### Calculated band gap and volume per atom for crystals of space group P2_1/c

Here you will find calculated values of the band gap and volume per atom for 13 crystals of space group P2_1/c. The calculations were done with r2SCAN in GPAW. Unlike the other columns, the mean atomic mass was not calculated but taken from the formula of each crystal.

| crystal | mean atomic mass (u) | band gap (eV) | volume per atom (Å³) |
|---|---|---|---|
| BaPbS2 | 102.2 | 2.0 | 31.5 |
| InAgBr4 | 90.4 | 1.0 | 29.4 |
| RuSb4 | 117.6 | 0.0 | 25.3 |
| LuScAl2Se6 | 74.8 | 0.8 | 23.3 |
| Ag2Te | 114.4 | 0.0 | 23.0 |
| LuScAl2S6 | 46.6 | 1.2 | 20.1 |
| RuAs4 | 80.2 | 0.3 | 18.9 |
| PdPtAs4 | 100.2 | 0.0 | 18.2 |
| K2CuF4 | 31.1 | 2.2 | 16.1 |
| Na2CuF4 | 26.5 | 1.6 | 12.1 |
| ScOF | 26.7 | 5.1 | 11.4 |
| LuScAl2O6 | 37.0 | 3.7 | 11.1 |
| WO2 | 71.9 | 0.0 | 9.9 |

Of all crystals in the table, BaPbS2 has the largest volume per atom (31.5 Å³) and WO2 the smallest (9.9 Å³). Looking at the mean atomic mass and the volume per atom side by side, the two tend to rise together. Not every pair follows the trend. Ag2Te, whose mean atomic mass is higher than that of InAgBr4 (114.4 u versus 90.4 u), has a volume per atom of 23.0 Å³, which is smaller than the 29.4 Å³ found for InAgBr4. A further exception is PdPtAs4 compared with LuScAl2Se6: PdPtAs4 has the higher mean atomic mass (100.2 u against 74.8 u), yet its volume per atom of 18.2 Å³ is smaller than the 23.3 Å³ found for LuScAl2Se6. Some of these crystals exist only on paper, and calculations of this kind do not show which of them can be made.